Using VASP 6.6.1 and r2SCAN (shifted to the G0W0@HSE06 gap), the extinction coefficient at 193 nm, refractive index at 589 nm and onset of strong absorption were calculated for 6 crystals that contain lead. The results are tabulated below.

<table>
<tr><th>crystal</th><th>structure</th><th>extinction coefficient at 193 nm</th><th>refractive index at 589 nm</th><th>onset of absorption above 10 per μm (eV)</th></tr>
<tr><td>Ti2SnPbO6</td><td>I4mm</td><td>1.0</td><td>2.4</td><td>3.9</td></tr>
<tr><td>Pb3Te2Se</td><td>I4/mmm</td><td>1.2</td><td>6.6</td><td>1.6</td></tr>
<tr><td>ZrSnPb2O6</td><td>P4/mmm</td><td>1.3</td><td>2.4</td><td>4.5</td></tr>
<tr><td>HfSnPb2O6</td><td>P4/mmm</td><td>1.4</td><td>2.4</td><td>4.6</td></tr>
<tr><td>PbTiO3</td><td>P4mm</td><td>1.4</td><td>2.4</td><td>4.9</td></tr>
<tr><td>TaAlPb2O6</td><td>P4/mmm</td><td>1.6</td><td>2.4</td><td>4.9</td></tr>
</table>

Crystals with a higher onset of strong absorption tend to have a higher extinction coefficient at 193 nm as well, although the trend is not without exceptions. A case that does not fit is the comparison of Ti2SnPbO6 (onset of strong absorption 3.9 eV, extinction coefficient at 193 nm 1.0) with Pb3Te2Se (onset of strong absorption 1.6 eV, extinction coefficient at 193 nm 1.2), where the higher onset of strong absorption is accompanied by a lower extinction coefficient at 193 nm. The extinction coefficient at 193 nm is highest for TaAlPb2O6 and lowest for Ti2SnPbO6, with values of 1.6 and 1.0 respectively.